### A survey of substitution energy and distance to the site's neighbours in zinc-doped crystals

Using the unnamed code with r2SCAN+SOC, the substitution energy and distance to the site's neighbours were calculated for 13 zinc-doped crystals, and the results are gathered in the table.

```
crystal     crystal structure                      defect  substitution energy (eV)  mean distance to neighbours (Å)
Nb                        bcc  Zn-doped, cell of 32 atoms                     0.032                            2.833
LiPd2Sn               Heusler  Zn-doped, cell of 32 atoms                     0.426                            2.675
NbN                 NiAs type  Zn-doped, cell of 36 atoms                     3.429                            2.251
AlPd                    P2_13  Zn-doped, cell of 32 atoms                     0.968                            2.634
TaC                 rock salt  Zn-doped, cell of 54 atoms                     3.355                            2.251
Cu3Au              Cu3Au type  Zn-doped, cell of 32 atoms                     0.079                            2.589
AlCo                CsCl type  Zn-doped, cell of 32 atoms                     1.101                            2.462
GaMo2C               P6_3/mmc  Zn-doped, cell of 32 atoms                     0.330                            2.909
Mg2TaPt3               P4/mmm  Zn-doped, cell of 24 atoms                     0.417                            2.780
Al3Cu2                  P-3m1  Zn-doped, cell of 30 atoms                    -0.099                            2.503
AlCo2Si2                P-3m1  Zn-doped, cell of 45 atoms                     0.993                            2.377
TiAlCu2               Heusler  Zn-doped, cell of 32 atoms                     0.444                            2.590
Cu2HgSnTe4              I-42m  Zn-doped, cell of 32 atoms                    -0.546                            2.687
```

Looking down the table, the crystals with a higher substitution energy mostly show a smaller distance to the site's neighbours. Zn-doped LiPd2Sn does not fit this tendency: its substitution energy is higher than that of Zn-doped Al3Cu2 (0.426 eV against -0.099 eV), yet its distance to the site's neighbours is larger (2.675 Å against 2.503 Å). Likewise, the substitution energy of Zn-doped GaMo2C (0.330 eV) is higher than that of Zn-doped Cu2HgSnTe4 (-0.546 eV), even though the distance to the site's neighbours of Zn-doped GaMo2C is larger: 2.909 Å against 2.687 Å. Taken as a group, the 4 crystals that contain copper show a mean substitution energy of -0.031 eV. For the remaining crystals the mean is 1.228 eV. The substitution energy spans from -0.546 eV for Zn-doped Cu2HgSnTe4 up to 3.429 eV for Zn-doped NbN.

Here the defects carry no charge, and their energies assume that atoms are exchanged with the pure elements.